**Table of density and mean nearest-neighbour distance for crystals of space group Pmma that contain nitrogen**

Here we look at 9 crystals of space group Pmma that contain nitrogen. Their density and mean nearest-neighbour distance were calculated in VASP with PBE, and the table below shows the results. Unlike the other columns, the mean atomic mass was not calculated but simply follows from the formula of each crystal.

| crystal | mean atomic mass (u) | density (g/cm³) | mean nearest-neighbour distance (Å) |
|---|---|---|---|
| LaGeNO2 | 52 | 7.3 | 2.07 |
| LaTiNO2 | 47 | 6.2 | 2.09 |
| VWN2 | 66 | 11.5 | 2.13 |
| NbVN2 | 43 | 7.3 | 2.14 |
| LaHfNO2 | 73 | 8.5 | 2.16 |
| LaZrNO2 | 55 | 6.3 | 2.16 |
| NbMoN2 | 54 | 8.6 | 2.20 |
| TaNbN2 | 75 | 11.7 | 2.21 |
| TaNbCN | 75 | 11.4 | 2.22 |

If you plot the density against the mean atomic mass, most points follow a rising trend, so a higher mean atomic mass usually means a higher density. You can see an exception in LaZrNO2 and LaGeNO2: LaZrNO2 has the higher mean atomic mass of the two, 55 u compared with 52 u, and still its density (6.3 g/cm³) is lower than that of LaGeNO2 (7.3 g/cm³). Why is LaZrNO2 less dense than LaGeNO2 despite its heavier atoms? Its atoms each take up 14.64 Å³, whereas those of LaGeNO2 need only 11.79 Å³, and since density equals mean atomic mass over volume per atom, that is what decides the comparison. A mean density of 7.1 g/cm³ is found for the 4 crystals that contain lanthanum, against 10.1 g/cm³ for all the others.

Keep in mind that these calculations say nothing about whether every crystal here can be made, and some are known only on paper.